Point defects in crystals that contain antimony compared by outward shift of the neighbours and maximum shift of a host atom

For 7 point defects in crystals that contain antimony we calculated outward shift of the neighbours and maximum shift of a host atom with MACE-MPA-0, using MACE, and collected the results in the table.

<table>
<tr><th>crystal</th><th>crystal structure</th><th>defect</th><th>mean outward shift of neighbours (Å)</th><th>max. shift of a host atom (Å)</th></tr>
<tr><td>Al3In4Sb7</td><td>Cm</td><td>Sb vacancy (site 3 of 7), cell of 41 atoms</td><td>-0.7</td><td>3.001</td></tr>
<tr><td>InSb</td><td>zinc blende</td><td>In vacancy, cell of 31 atoms</td><td>-0.4</td><td>0.401</td></tr>
<tr><td>Ga2InSbP2</td><td>P3m1</td><td>P vacancy (next to 4 Ga), cell of 23 atoms</td><td>-0.3</td><td>0.500</td></tr>
<tr><td>BeAuSb</td><td>Cmc2_1</td><td>Au vacancy, cell of 23 atoms</td><td>-0.2</td><td>0.387</td></tr>
<tr><td>ThSbSe</td><td>P4/nmm</td><td>Sb vacancy, cell of 23 atoms</td><td>-0.1</td><td>0.209</td></tr>
<tr><td>BaCa2Sb2</td><td>P-3m1</td><td>Sb vacancy, cell of 29 atoms</td><td>0.0</td><td>0.208</td></tr>
<tr><td>Bi4Sb2Te9</td><td>–</td><td>Bi-on-Sb antisite, sheet, cell of 30 atoms</td><td>0.1</td><td>0.118</td></tr>
</table>

There is a tendency for the maximum shift of a host atom to be smaller in crystals whose outward shift of the neighbours is larger. An exception appears with the P vacancy in Ga2InSbP2 (outward shift of the neighbours -0.3 Å, maximum shift of a host atom 0.500 Å) and the In vacancy in InSb (outward shift of the neighbours -0.4 Å, maximum shift of a host atom 0.401 Å): the crystal with the larger outward shift of the neighbours, the P vacancy in Ga2InSbP2, has the larger maximum shift of a host atom.